What follows is a table of mean nearest-neighbour distance, band gap and density for 6 crystals that contain rubidium, computed with PBE in GPAW. The mean atomic mass is not a result of the calculations. It follows directly from the formula.

| crystal | mean nearest-neighbour distance (Å) | mean atomic mass (u) | band gap (eV) | density (g/cm³) |
|---|---|---|---|---|
| RbTl2Bi (Heusler) | 3.5905 | 175.80 | 0.00 | 8.19 |
| RbSnI3 (cubic perovskite) | 3.3878 | 116.98 | 0.40 | 3.96 |
| RbMnBr3 (P6_3/mmc) | 2.9204 | 76.02 | 1.15 | 3.82 |
| Rb3NaLi4S4 (P-43m) | 2.9139 | 36.28 | 2.27 | 2.21 |
| RbNbF3 (cubic perovskite) | 2.3585 | 47.07 | 0.00 | 4.73 |
| RbCuF3 (cubic perovskite) | 2.2401 | 41.20 | 0.00 | 4.83 |

As a rough guide, the crystals whose mean atomic mass is higher are mostly also the ones whose mean nearest-neighbour distance is larger. An example that does not fit is RbNbF3, whose mean atomic mass of 47.07 u is higher than the 36.28 u of Rb3NaLi4S4, while its mean nearest-neighbour distance, at 2.3585 Å, is smaller than the 2.9139 Å of Rb3NaLi4S4.

Band gaps calculated with PBE are usually smaller than measured ones.